**Results for crystals of space group P3m1: volume per atom and band gap**

Calculations with r2SCAN+rVV10 in VASP yield the volume per atom and band gap for 8 crystals of space group P3m1. These values make up the table. The column of mean atomic masses is taken from the formulas rather than computed.

```json
[
  {"crystal": "Al3P2N", "volume per atom (Å³)": 16.765, "band gap (eV)": 0.6, "mean atomic mass (u)": 26.15},
  {"crystal": "SrAlSiH", "volume per atom (Å³)": 18.946, "band gap (eV)": 0.9, "mean atomic mass (u)": 35.92},
  {"crystal": "PtTeSe", "volume per atom (Å³)": 22.703, "band gap (eV)": 0.0, "mean atomic mass (u)": 133.88},
  {"crystal": "HfWSe4", "volume per atom (Å³)": 23.127, "band gap (eV)": 0.0, "mean atomic mass (u)": 113.04},
  {"crystal": "Zr2SeS3", "volume per atom (Å³)": 23.471, "band gap (eV)": 0.2, "mean atomic mass (u)": 59.60},
  {"crystal": "Ga2InAs3", "volume per atom (Å³)": 24.392, "band gap (eV)": 0.3, "mean atomic mass (u)": 79.84},
  {"crystal": "ReSnTe3S", "volume per atom (Å³)": 24.992, "band gap (eV)": 0.0, "mean atomic mass (u)": 119.96},
  {"crystal": "Al2SbAs", "volume per atom (Å³)": 25.930, "band gap (eV)": 0.7, "mean atomic mass (u)": 62.66}
]
```

On the whole, the crystals with the larger band gap are those with the lower mean atomic mass. The tendency does not hold for SrAlSiH and Al3P2N. Although the band gap is larger for SrAlSiH, at 0.9 eV compared with 0.6 eV, its mean atomic mass of 35.92 u is higher than the 26.15 u of Al3P2N. Of the crystals in the table, 3 contain aluminium. Their band gap averages 0.7 eV, against 0.1 eV for the others.